## Overview of minimum direct gaps in crystals that contain silicon

For 13 crystals that contain silicon, we calculated the minimum direct gaps with HSE06 in the unnamed code, and the results are collected below. Before these calculations, all structures had been relaxed using PBEsol. The mean atomic mass depends only on the formula, so it is not an outcome of the calculations.

```
crystal         structure  minimum direct gap (eV)  mean atomic mass (u)
TiSi3O8               R3m                    6.206                  21.7
Sr3TaGa3Si2O14       P321                    5.897                  40.6
ZrSiO4           I4_1/amd                    6.808                  30.6
SiO2               P6_522                    7.504                  20.0
Si5Ge3                 Cm                    1.358                  44.8
Si5Ge3              P-43m                    1.043                  44.8
Si4GeSn3               Cm                    0.618                  67.6
SnSiO4               Cmmm                    3.998                  35.1
Sr3TaAl3Si2O14       P321                    6.468                  35.0
SnSiO4           I4_1/amd                    4.112                  35.1
Lu2Si2O7             C2/m                    6.561                  47.1
Si11Ge               P3m1                    2.077                  31.8
MgSiO3             P2_1/c                    6.620                  20.1
```

There is a general tendency here: where the minimum direct gap is larger, the mean atomic mass is usually lower. This does not hold for Lu2Si2O7 and Si11Ge. The minimum direct gap of Lu2Si2O7 is larger (6.561 eV against 2.077 eV), but its mean atomic mass of 47.1 u is higher than the 31.8 u of Si11Ge. The minimum direct gap ranges from 0.618 eV for Si4GeSn3 up to 7.504 eV for SiO2.